# Calculated elastic constant C33, mean nearest-neighbour distance and density for crystals of three elements

The 14 crystals of three elements in the table come with their elastic constant C33, mean nearest-neighbour distance and density. These are MACE-MPA-0+D3(BJ) results from MACE. The mean atomic mass is not a calculated result. It follows from the formula.

| crystal | C33 (GPa) | mean nearest-neighbour distance (Å) | mean atomic mass (u) | density (g/cm³) |
|---|---|---|---|---|
| Sn4SeS7 (R3m) | 106.3 | 2.584 | 64.85 | 4.7 |
| Sn2Se3S (P3m1) | 31.2 | 2.675 | 84.40 | 5.6 |
| B6Sb5N (P31m) | 218.0 | 1.977 | 57.31 | 6.1 |
| AlGa2Sb3 (P3m1) | 106.3 | 2.651 | 88.62 | 5.1 |
| AlInP2 (P-4m2) | 125.9 | 2.423 | 50.94 | 3.7 |
| Al2AsP (R3m) | 168.3 | 2.381 | 39.96 | 3.1 |
| Zn5TeC2 (P-62m) | 220.9 | 2.101 | 59.82 | 5.9 |
| Al2CS (P3m1) | 190.9 | 2.018 | 24.51 | 2.7 |
| Ge2SeS3 (P3m1) | 49.1 | 2.439 | 53.40 | 4.3 |
| CaZnO2 (R3m) | 169.9 | 2.051 | 34.36 | 3.8 |
| ZnSe3C (R-3c) | 57.6 | 2.022 | 62.86 | 5.1 |
| SiGe5N8 (R-3m) | 516.5 | 1.905 | 35.95 | 6.2 |
| YScO3 (R32) | 198.6 | 2.156 | 36.37 | 4.6 |
| CaZn3O4 (R-3m) | 262.9 | 2.196 | 37.53 | 5.8 |

A higher elastic constant C33 mostly goes with a smaller mean nearest-neighbour distance here. An example against the trend: Al2AsP has an elastic constant C33 of 168.3 GPa, ZnSe3C one of 57.6 GPa. The mean nearest-neighbour distance of Al2AsP is 2.381 Å, which is larger than 2.022 Å for ZnSe3C.

The tendency also fails for CaZn3O4 and Al2CS. CaZn3O4 has a higher elastic constant C33 than Al2CS (262.9 GPa vs. 190.9 GPa). Its mean nearest-neighbour distance, however, is larger than that of Al2CS (2.196 Å vs. 2.018 Å). The highest elastic constant C33 in the table belongs to SiGe5N8, at 516.5 GPa. The lowest belongs to Sn2Se3S, at 31.2 GPa.